**Crystals of four elements and their calculated Young's modulus and minimum optical phonon frequency**

For 13 crystals of four elements, the Young's modulus and minimum optical phonon frequency were calculated with MACE-MPA-0, using MACE, and the results are collected in the table.

```
crystal	structure	Young's modulus (GPa)	min. optical phonon at Γ (cm⁻¹)
MnAlCoSi	F-43m	244.9	214.7
ZrHfTi2N4	Pmm2	380.8	124.5
Ti2InFe4As	R-3m	187.6	115.0
SiGe3Sn2N8	C2/m	299.6	114.6
Ti4Ni3IrSi4	Pm	218.7	104.0
Nb2NiPtSi2	P2_1/m	266.5	95.4
Hf3TiC3N	R3m	458.7	90.0
AlGaInN3	Cmc2_1	207.6	84.1
Ti2Ta2Si3Ge	Pmm2	170.3	82.3
Cr2AuRuO4	C2/m	154.8	82.2
Al3Ga2InP6	Pm	106.5	65.8
Al2In3As4P	R3m	66.8	34.6
Mg2Hg2TeSe3	Pm	37.5	20.3
```

The Young's modulus and the minimum optical phonon frequency move mostly in the same direction: a higher Young's modulus usually goes with a higher minimum optical phonon frequency. Compare Hf3TiC3N with MnAlCoSi: although Hf3TiC3N has the higher Young's modulus, 458.7 GPa as opposed to 244.9 GPa, its minimum optical phonon frequency (90.0 cm⁻¹) is lower than that of MnAlCoSi (214.7 cm⁻¹).

Averaged over the 4 crystals that contain nitrogen, the Young's modulus is 336.7 GPa, and over the remaining ones it is 161.5 GPa. Of all crystals in the table, Hf3TiC3N has the highest Young's modulus, at 458.7 GPa, and Mg2Hg2TeSe3 the lowest, at 37.5 GPa.